This table collects calculated densities of states near the Fermi level for 20 crystals of two elements. The method throughout is PBEsol, and the program is VASP 6.6.1. The crystal structures were relaxed beforehand with PBE, a different method from the one used for the values here. The mean atomic mass is given from the formula of each crystal. No calculation of the structure enters it.

```json
[
  {"crystal": "Ti7Nb (Im-3m)", "DOS within 0.2 eV of the Fermi level (states/eV per atom)": 2.168, "mean atomic mass (u)": 53.5},
  {"crystal": "Ti3Sb (Pm-3n)", "DOS within 0.2 eV of the Fermi level (states/eV per atom)": 1.709, "mean atomic mass (u)": 66.3},
  {"crystal": "Ni3Pt (Cu3Au type)", "DOS within 0.2 eV of the Fermi level (states/eV per atom)": 1.667, "mean atomic mass (u)": 92.8},
  {"crystal": "RhRu (C2/m)", "DOS within 0.2 eV of the Fermi level (states/eV per atom)": 1.184, "mean atomic mass (u)": 102.0},
  {"crystal": "Pt2Ru3 (I4/mmm)", "DOS within 0.2 eV of the Fermi level (states/eV per atom)": 1.144, "mean atomic mass (u)": 138.7},
  {"crystal": "FeB (Pnma)", "DOS within 0.2 eV of the Fermi level (states/eV per atom)": 0.810, "mean atomic mass (u)": 33.3},
  {"crystal": "TiAl (P-3m1)", "DOS within 0.2 eV of the Fermi level (states/eV per atom)": 0.780, "mean atomic mass (u)": 37.4},
  {"crystal": "TaW (Cmmm)", "DOS within 0.2 eV of the Fermi level (states/eV per atom)": 0.753, "mean atomic mass (u)": 182.4},
  {"crystal": "YNi (Pnma)", "DOS within 0.2 eV of the Fermi level (states/eV per atom)": 0.750, "mean atomic mass (u)": 73.8},
  {"crystal": "TiCu (P4/nmm)", "DOS within 0.2 eV of the Fermi level (states/eV per atom)": 0.626, "mean atomic mass (u)": 55.7},
  {"crystal": "Cu3Pt (Cu3Au type)", "DOS within 0.2 eV of the Fermi level (states/eV per atom)": 0.444, "mean atomic mass (u)": 96.4},
  {"crystal": "Au2Sb (P4/nmm)", "DOS within 0.2 eV of the Fermi level (states/eV per atom)": 0.443, "mean atomic mass (u)": 171.9},
  {"crystal": "TiN (rock salt)", "DOS within 0.2 eV of the Fermi level (states/eV per atom)": 0.422, "mean atomic mass (u)": 30.9},
  {"crystal": "IrSi (Pnma)", "DOS within 0.2 eV of the Fermi level (states/eV per atom)": 0.400, "mean atomic mass (u)": 110.2},
  {"crystal": "SrSi (Cmcm)", "DOS within 0.2 eV of the Fermi level (states/eV per atom)": 0.393, "mean atomic mass (u)": 57.9},
  {"crystal": "Al5Ni (C2/m)", "DOS within 0.2 eV of the Fermi level (states/eV per atom)": 0.384, "mean atomic mass (u)": 32.3},
  {"crystal": "LuGa3 (Cu3Au type)", "DOS within 0.2 eV of the Fermi level (states/eV per atom)": 0.384, "mean atomic mass (u)": 96.0},
  {"crystal": "Sn3Te2 (P2_1/m)", "DOS within 0.2 eV of the Fermi level (states/eV per atom)": 0.360, "mean atomic mass (u)": 122.3},
  {"crystal": "ZnNi (P4/mmm)", "DOS within 0.2 eV of the Fermi level (states/eV per atom)": 0.313, "mean atomic mass (u)": 62.0},
  {"crystal": "HfC (rock salt)", "DOS within 0.2 eV of the Fermi level (states/eV per atom)": 0.145, "mean atomic mass (u)": 95.3}
]
```

Among these crystals the density of states near the Fermi level is highest for Ti7Nb and lowest for HfC, with values of 2.168 states/eV per atom and 0.145 states/eV per atom. The density of states near the Fermi level does not follow the mean atomic mass in any clear way across the crystals listed. Of the crystals listed, 5 contain titanium. Their mean density of states near the Fermi level is 1.141 states/eV per atom, while that of the others is 0.638 states/eV per atom.